Point defects in crystals that contain calcium: maximum shift of a host atom and density of states near the Fermi level

For 7 point defects in crystals that contain calcium, the maximum shift of a host atom and density of states near the Fermi level were calculated with PBEsol using VASP, and the results are given below.

| crystal | crystal structure | defect | max. shift of a host atom (Å) | DOS within 0.4 eV of the Fermi level (states/eV per atom) |
|---|---|---|---|---|
| CaTaFe4 | F-43m | Ca vacancy, cell of 23 atoms | 0.26 | 0.913 |
| CaNi2 | cubic Laves | Ca-on-Ni antisite, cell of 24 atoms | 0.13 | 0.708 |
| CaAg | Cmcm | Ag vacancy, cell of 23 atoms | 0.05 | 0.572 |
| CaHfAg2Sn4 | P4/mmm | Ca-on-Sn antisite, cell of 32 atoms | 0.23 | 0.430 |
| CaPd2As2 | I4/mmm | As-on-Ca antisite, cell of 25 atoms | 0.16 | 0.404 |
| CaHfAs2 | R-3m | O interstitial, −0.5% biaxial strain in the (0001) plane, cell of 29 atoms | 0.34 | 0.195 |
| SrCaCu2O4 | P4/mmm | O vacancy, cell of 31 atoms | 0.15 | 0.180 |

No clear relation between maximum shift of a host atom and density of states near the Fermi level was seen in this table.